Listed below are 9 gallium-doped crystals with their distance to the site's neighbours, density of states near the Fermi level, substitution energy and change in volume per atom. All values were computed with PBEsol using the unnamed code.

```
crystal,crystal structure,defect,mean distance to neighbours (Å),DOS within 0.4 eV of the Fermi level (states/eV per atom),substitution energy (eV),change in volume (%)
AlAu4,R-3m,"Ga-doped, cell of 35 atoms",2.817,0.314,0.5,0.1
Pt2Si3,P6_3/mmc,"Ga-doped, cell of 40 atoms",2.672,0.292,-0.5,0.3
InPt7,Fm-3m,"Ga-doped, cell of 64 atoms",2.755,1.146,-0.3,-0.4
CoNiSi4,P4/nmm,"Ga-doped, cell of 48 atoms",2.555,0.208,0.5,0.5
Ta5Si3,I4/mcm,"Ga-doped, cell of 32 atoms",2.779,0.320,0.6,0.4
ZrTi3Si8,Amm2,"Ga-doped, cell of 36 atoms",2.626,0.274,0.1,0.4
PtGe,Pnma,"Ga-doped, cell of 32 atoms",2.593,0.262,-0.6,-0.3
AlAs,NiAs type,"Ga-doped, cell of 48 atoms",2.650,0.250,0.6,0.2
CoPtSi2,Pmn2_1,"Ga-doped, cell of 32 atoms",2.571,0.293,2.5,0.1
```

Where the distance to the site's neighbours is larger, the density of states near the Fermi level is mostly higher too. Compare Ga-doped AlAs and Ga-doped CoPtSi2. The distance to the site's neighbours is larger for Ga-doped AlAs (2.650 Å) than for Ga-doped CoPtSi2 (2.571 Å), while the density of states near the Fermi level is lower for Ga-doped AlAs (0.250 states/eV per atom) than for Ga-doped CoPtSi2 (0.293 states/eV per atom). No crystal in the table exceeds the distance to the site's neighbours of Ga-doped AlAu4, which is 2.817 Å. None falls below that of Ga-doped CoNiSi4, which is 2.555 Å.